Calculations with HSE06@PBE in GPAW 26.7.0 supply the band gaps of 8 crystals that contain tin, and the table collects the results. Before these calculations, the crystal structures had been relaxed with a different method, namely PBEsol. The mean atomic mass requires no calculation of the crystal at all, since it follows from the formula.

| crystal | structure | mean atomic mass (u) | band gap (eV) |
|---|---|---|---|
| SrCaSn | Pnma | 82 | 0.6 |
| Cs2Sn2I3Cl3 | P-4m2 | 99 | 0.6 |
| Cs2ZnSnI6 | P4/m | 121 | 0.9 |
| Sr3HfSn2O9 | P4/mmm | 55 | 3.7 |
| BaSn2PbO6 | Pmm2 | 68 | 2.7 |
| CaSnN2 | R-3m | 47 | 1.2 |
| ZrGe2SnO6 | Amm2 | 45 | 2.7 |
| SnSiO4 | P2_12_12 | 35 | 4.3 |

Grouping the table in two, the 4 crystals that contain oxygen reach a mean band gap of 3.4 eV, and the other crystals one of 0.8 eV. The table suggests that the band gap runs against the mean atomic mass, so that a higher mean atomic mass generally goes along with a smaller band gap. Cs2ZnSnI6 and SrCaSn run against this tendency. Cs2ZnSnI6 has the higher mean atomic mass (121 u against 82 u), while its band gap of 0.9 eV is larger than the 0.6 eV of SrCaSn.